# Formation energy and mean nearest-neighbour distance for a set of crystals that contain titanium

The formation energy and mean nearest-neighbour distance in the following table are calculated values. They were obtained with rev-vdW-DF2 in Quantum ESPRESSO for 14 crystals that contain titanium.

| crystal | formation energy (eV/atom) | mean nearest-neighbour distance (Å) |
|---|---|---|
| TiTaTe4 (P-3m1) | −0.508 | 2.786 |
| TiPt2SnSe6S2 (Cm) | −0.557 | 2.475 |
| ZrTi2S6 (P-3m1) | −1.533 | 2.475 |
| Ti3WTe6Se2 (P3m1) | −0.563 | 2.703 |
| TiWMo2Te8 (Pmm2) | −0.243 | 2.745 |
| Hf2TiTa2Se10 (P3m1) | −1.066 | 2.621 |
| TiMoTe2S2 (P-6m2) | −0.688 | 2.609 |
| TiMoTe3S (P3m1) | −0.609 | 2.646 |
| TiTa2Sn2Se10 (P3m1) | −0.636 | 2.645 |
| TiTaS4 (P-3m1) | −1.334 | 2.447 |
| TiTaSe4 (P-3m1) | −0.977 | 2.578 |
| HfTiTe2Se2 (Pm) | −1.004 | 2.660 |
| TiWMo2S8 (P-6m2) | −1.082 | 2.415 |
| TiMo4Te6Se4 (P3m1) | −0.310 | 2.662 |

The mean nearest-neighbour distance ranges from 2.415 Å for TiWMo2S8 to 2.786 Å for TiTaTe4. As a tendency, a crystal with a larger mean nearest-neighbour distance also has a higher formation energy. Not every pair fits. Take HfTiTe2Se2 (mean nearest-neighbour distance 2.660 Å, formation energy −1.004 eV/atom) and TiPt2SnSe6S2 (mean nearest-neighbour distance 2.475 Å, formation energy −0.557 eV/atom): HfTiTe2Se2 has the larger mean nearest-neighbour distance, yet its formation energy is lower. Look at the series TiTaS4 2.447 Å, TiTaSe4 2.578 Å, TiTaTe4 2.786 Å. One element goes down its group from left to right, and the mean nearest-neighbour distance increases every time. HfTiTe2Se2 (mean nearest-neighbour distance 2.660 Å, formation energy −1.004 eV/atom) and TiMo4Te6Se4 (mean nearest-neighbour distance 2.662 Å, formation energy −0.310 eV/atom) show that two crystals with nearly equal mean nearest-neighbour distance can differ clearly in formation energy.